Calculated density and mean nearest-neighbour distance for crystals that contain mercury

The table below lists the density and mean nearest-neighbour distance of 14 crystals that contain mercury, calculated with SevenNet-0 in SevenNet 0.13.0. The mean atomic mass is not a result of the calculations. It follows directly from the chemical formula. Whether every crystal in the list can be made is not decided by such calculations. Some of them are purely hypothetical.

\begin{tabular}{lrrrr}
\hline
crystal & structure & density (g/cm³) & mean atomic mass (u) & mean nearest-neighbour distance (Å) \\
\hline
Ag2HgSnTe4 & Amm2 & 6.148 & 130.68 & 2.8029 \\
Au5HgSbO6 & P-31c & 11.660 & 107.94 & 2.1396 \\
Ag2HgSnTe4 & I-42m & 6.189 & 130.68 & 2.8230 \\
Cu2HgGeTe4 & I-42m & 6.397 & 113.84 & 2.6369 \\
Hg5TeSe4 & I-4m2 & 7.494 & 144.64 & 2.7364 \\
ZnCd2HgS4 & Pm & 5.163 & 77.38 & 2.4737 \\
Mg3Hg2SeS4 & R3m & 4.473 & 68.13 & 2.5248 \\
HgPdO2 & Pmna & 9.354 & 84.75 & 2.1075 \\
Zn2BeHgTe4 & C2 & 6.034 & 106.35 & 2.6275 \\
CuAgHgSnSe4 & I-4 & 6.128 & 100.83 & 2.5275 \\
HgRu3B & Pm-3m & 11.896 & 102.92 & 2.2506 \\
Cd2Hg2Te3Se & Pmm2 & 6.427 & 135.97 & 2.7993 \\
CdHg3S4 & P3m1 & 6.494 & 105.30 & 2.5917 \\
HgSnH2O4 & Pmc2\_1 & 6.957 & 48.16 & 1.4490 \\
\hline
\end{tabular}

Of all entries, Ag2HgSnTe4 (I-42m) has the largest mean nearest-neighbour distance (2.8230 Å) and HgSnH2O4 the smallest (1.4490 Å). The mean nearest-neighbour distance and the mean atomic mass tend to rise together: where the mean nearest-neighbour distance is larger, the mean atomic mass is usually higher too. An exception: CuAgHgSnSe4 has a larger mean nearest-neighbour distance than Au5HgSbO6 (2.5275 Å and 2.1396 Å), but the mean atomic mass of CuAgHgSnSe4, 100.83 u, is lower than that of Au5HgSbO6, 107.94 u.